Values of densities of states near the Fermi level in crystals of space group P3m1

This entry gives the calculated densities of states near the Fermi level for 12 crystals of space group P3m1, obtained with PBEsol in GPAW 26.7.0. The crystal structures come from an earlier relaxation with a different method, PBE. The formula gives the mean atomic mass directly. It is not an outcome of the calculations.

```
crystal     mean atomic mass (u)  DOS within 0.2 eV of the Fermi level (states/eV per atom)
SiSnPbC                       92                                                      0.326
Si4SnPbC4                     49                                                      0.185
Si6GeC                        32                                                      0.101
NbRuN2                        55                                                      0.398
Cs5Ag3                       124                                                      0.696
Ni2Ir2SiGe                   100                                                      0.639
CdSnN2                        65                                                      0.187
Hf2VCN2                       75                                                      0.390
TaCoW                        141                                                      1.183
In3CoCu                       93                                                      0.416
NiIrRuSi6                     58                                                      0.378
Co2NiRh                       70                                                      1.154
```

- At 1.183 states/eV per atom, the density of states near the Fermi level of TaCoW is the highest in the table. The lowest density of states near the Fermi level belongs to Si6GeC, with 0.101 states/eV per atom.
- A higher density of states near the Fermi level generally goes along with a higher mean atomic mass in this table, although the trend is not strict.
- One exception involves NbRuN2 and SiSnPbC. The density of states near the Fermi level of NbRuN2 (0.398 states/eV per atom) exceeds that of SiSnPbC (0.326 states/eV per atom), while its mean atomic mass (55 u) is lower than that of SiSnPbC (92 u).